# Fermi velocity and density of states near the Fermi level of crystals that contain mercury

Listed here are 9 crystals that contain mercury together with their Fermi velocity and density of states near the Fermi level, which were obtained from LDA calculations in GPAW 26.7.0. All crystal structures were relaxed beforehand with PBEsol. Mean atomic masses were obtained from the formulas and are not outputs of the calculations.

| crystal | structure | mean Fermi velocity (×10⁵ m/s) | mean atomic mass (u) | DOS within 0.2 eV of the Fermi level (states/eV per atom) |
|---|---|---|---|---|
| BaHg | CsCl type | 6.96 | 169.0 | 0.666 |
| Hg3Sb | Pmmm | 10.78 | 180.9 | 0.388 |
| MnHgTeSe | P3m1 | 2.06 | 115.5 | 0.363 |
| CuHg3 | Cu3Au type | 11.12 | 166.3 | 0.332 |
| CuHg3 | I4/mmm | 10.32 | 166.3 | 0.318 |
| HgPbTeSe | R3m | 5.91 | 153.6 | 0.289 |
| HgPd | P4/mmm | 10.03 | 153.5 | 0.270 |
| HgPbTeS | R3m | 4.98 | 141.9 | 0.241 |
| MnHgSeS | P3m1 | 1.95 | 91.6 | 0.195 |

In most cases, a higher density of states near the Fermi level goes together with a higher mean atomic mass. Compared with HgPbTeSe, MnHgTeSe has a higher density of states near the Fermi level (0.363 states/eV per atom vs. 0.289 states/eV per atom) and still a lower mean atomic mass (115.5 u vs. 153.6 u), contrary to the trend. The lowest density of states near the Fermi level is found for MnHgSeS (0.195 states/eV per atom), the highest density of states near the Fermi level for BaHg (0.666 states/eV per atom).